Below are 8 films that contain selenium, each with its electron affinity, surface energy and ionisation energy as calculated with PBEsol in GPAW 26.7.0.

| crystal | crystal structure | film | electron affinity (eV) | surface energy (J/m²) | ionisation energy (eV) |
|---|---|---|---|---|---|
| Cd3Te2Se(010) | Imm2 | 6.7 Å | 3.9 | 0.30 | 5.4 |
| Cd2HgTe2Se(11-20) | P3m1 | 9.0 Å | 4.2 | 0.23 | 5.3 |
| Zn2HgTe2Se(100) | Imm2 | 8.6 Å | 4.1 | 0.26 | 5.2 |
| ZnSe2(110) | Pa-3 | 8.8 Å | 4.3 | 0.43 | 5.2 |
| MnZnSe2(11-20) | P3m1 | 4.0 Å | 4.3 | 0.37 | 5.2 |
| SnPbSeS(11-20) | P3m1 | 6.2 Å | 4.2 | 0.39 | 4.9 |
| OsSbSe(010) | P2_1/c | 12.6 Å | 4.6 | 1.32 | 4.8 |
| NaLiAl2Se4(010) | C222_1 | 9.6 Å | 3.5 | 0.93 | 4.6 |

Crystals with a higher surface energy mostly have a lower ionisation energy. Cd3Te2Se(010) departs from this tendency: its surface energy is higher than that of Cd2HgTe2Se(11-20) (0.30 J/m² against 0.23 J/m²), yet its ionisation energy is higher (5.4 eV against 5.3 eV). Of all entries, OsSbSe(010) reaches the highest surface energy (1.32 J/m²), while Cd2HgTe2Se(11-20) shows the lowest (0.23 J/m²). Averaged over the 3 crystals that contain tellurium, the surface energy is 0.26 J/m², compared with 0.69 J/m² for the rest.